**Calculated mean nearest-neighbour distance and band gap across sheets that contain hafnium**

This table gathers 13 sheets that contain hafnium and gives the mean nearest-neighbour distance and band gap of each, as PBEsol predicts them in Quantum ESPRESSO.

| crystal | mean nearest-neighbour distance (Å) | band gap (eV) |
|---|---|---|
| SrHfTe6 | 3.049 | 0.00 |
| HfTe2 | 2.863 | 0.00 |
| SrHfSe6 | 2.770 | 0.00 |
| HfTeSe | 2.722 | 0.00 |
| HfTaTe2Se2 | 2.668 | 0.00 |
| SrHfS6 | 2.604 | 0.00 |
| HfPtTe2S2 | 2.517 | 0.00 |
| HfWS4 | 2.435 | 0.00 |
| Zr3HfS12 | 2.334 | 0.97 |
| HfS3 | 2.331 | 0.97 |
| ZrHfS6 | 2.331 | 0.96 |
| HfSeO | 2.293 | 1.01 |
| Hf2GeSnO6 | 2.049 | 3.15 |

Between Hf2GeSnO6, at 2.049 Å, and SrHfTe6, at 3.049 Å, lie the mean nearest-neighbour distances of all the other crystals. The table shows an opposing tendency: a larger mean nearest-neighbour distance usually goes with a smaller band gap. Compare Zr3HfS12 with ZrHfS6. The mean nearest-neighbour distance is larger for Zr3HfS12, 2.334 Å against 2.331 Å, and still the band gap of Zr3HfS12 is larger: 0.97 eV against 0.96 eV.